Calculated substitution energy and maximum gap near the Fermi level of scandium-doped crystals

The following table holds 7 scandium-doped crystals. For each of them the substitution energy and maximum gap near the Fermi level were calculated with r2SCAN, and the program used was VASP 6.6.1.

```
crystal     crystal structure                      defect  substitution energy (eV)  max. gap near the Fermi level (eV)
ZrO2                 P4_2/nmc  Sc-doped, cell of 24 atoms                      3.06                                 4.4
ThSnI6                  P-31c  Sc-doped, cell of 32 atoms                      1.89                                 1.8
Y2Si2O7                  C2/m  Sc-doped, cell of 33 atoms                      0.46                                 5.5
Al2Ga3InN6                 Pm  Sc-doped, cell of 24 atoms                     -0.07                                 1.9
InSb              zinc blende  Sc-doped, cell of 32 atoms                     -0.67                                 0.4
InP               zinc blende  Sc-doped, cell of 32 atoms                     -1.40                                 1.3
Cu2ZnSnS4                 I-4  Sc-doped, cell of 32 atoms                     -3.12                                 0.7
```

The substitution energy ranges from -3.12 eV for Sc-doped Cu2ZnSnS4 up to 3.06 eV for Sc-doped ZrO2. On the whole, the maximum gap near the Fermi level is larger where the substitution energy is higher, although this is a tendency and not a strict rule. One exception: Sc-doped ZrO2 has a higher substitution energy than Sc-doped Y2Si2O7 (3.06 eV against 0.46 eV), while its maximum gap near the Fermi level is smaller (4.4 eV against 5.5 eV).

Each defect is neutral, and its energy assumes that atoms are exchanged with the pure elements.